Calculated minimum direct gap, mean nearest-neighbour distance, ionisation energy and surface energy for films with (11-20) faces

The table lists minimum direct gap, mean nearest-neighbour distance, ionisation energy and surface energy for 11 films with (11-20) faces. We compute every value with PBE, running VASP.

```
crystal	crystal structure	film	minimum direct gap (eV)	mean nearest-neighbour distance (Å)	ionisation energy (eV)	surface energy (J/m²)
GaAlN2(11-20)	R-3m	8.9 Å	0.368	1.9712	4.72	2.2
GaInAsN(11-20)	P3m1	7.4 Å	0.545	2.1712	4.69	-0.2
MgZnSeS(11-20)	R3m	6.0 Å	2.461	2.3766	5.98	0.4
Mg4CdS5(11-20)	R3m	4.1 Å	3.154	2.3845	6.55	0.4
CaClF(11-20)	P6_3/mmc	3.9 Å	5.430	2.3922	8.07	0.3
AlAs(11-20)	wurtzite	4.0 Å	2.119	2.4194	5.70	0.6
Al2Ga2SbAs3(11-20)	R3m	4.2 Å	1.726	2.4570	5.31	0.4
SrTiNi2Sb2(11-20)	R3m	8.6 Å	0.177	2.5130	3.72	1.0
MgPbSeS(11-20)	R3m	4.0 Å	2.671	2.5435	5.32	0.2
InAlSb2(11-20)	R3m	9.1 Å	1.006	2.7327	4.74	0.4
Pb2SeS(11-20)	P3m1	5.0 Å	1.851	2.7661	4.53	0.2
```

Minimum direct gap and ionisation energy tend to move together here: a larger minimum direct gap usually comes with a higher ionisation energy. Compare Pb2SeS(11-20) with GaAlN2(11-20). With 1.851 eV against 0.368 eV, Pb2SeS(11-20) has the larger minimum direct gap, yet its ionisation energy of 4.53 eV comes out lower than the 4.72 eV we find for GaAlN2(11-20). The minimum direct gap runs from 0.177 eV for SrTiNi2Sb2(11-20) up to 5.430 eV for CaClF(11-20).